Defect formation energy and density of states near the Fermi level of point defects in crystals that contain mercury

The defect formation energy and density of states near the Fermi level of 10 point defects in crystals that contain mercury were calculated with r2SCAN in VASP 6.6.1 and are tabulated below.

| crystal | crystal structure | defect | defect formation energy (eV) | DOS within 0.4 eV of the Fermi level (states/eV per atom) |
|---|---|---|---|---|
| HgPd | P4/mmm | Hg vacancy, cell of 31 atoms | 0.5 | 0.26 |
| Mg5Hg3 | P6_3/mcm | Hg vacancy, cell of 31 atoms | 1.2 | 0.30 |
| Ba2CuHgO4 | P4/mmm | Ba vacancy, cell of 31 atoms | 7.4 | 0.23 |
| BaHg | CsCl type | Hg vacancy, cell of 31 atoms | 1.3 | 0.80 |
| YHg | CsCl type | Y vacancy, cell of 31 atoms | 1.8 | 0.76 |
| LiHg | CsCl type | H interstitial, cell of 33 atoms | 0.5 | 0.29 |
| Mg2ZnHgO4 | P4/mmm | O vacancy (next to 2 Hg and 4 Mg), cell of 31 atoms | 1.2 | 0.00 |
| KHg2 | Imma | K vacancy, cell of 23 atoms | 1.3 | 0.45 |
| ScZrHg6 | P-6m2 | Sc-on-Hg antisite (site 1 of 2), cell of 24 atoms | −0.5 | 0.56 |
| LaTlHg2 | Heusler | Tl-on-La antisite, cell of 32 atoms | 1.8 | 0.42 |

The defect formation energy of these crystals shows no clear dependence on their density of states near the Fermi level. The highest defect formation energy, 7.4 eV, belongs to the Ba vacancy in Ba2CuHgO4, the lowest, −0.5 eV, to the Sc-on-Hg antisite in ScZrHg6.

Each defect is neutral, and its energy assumes that atoms are exchanged with the pure elements.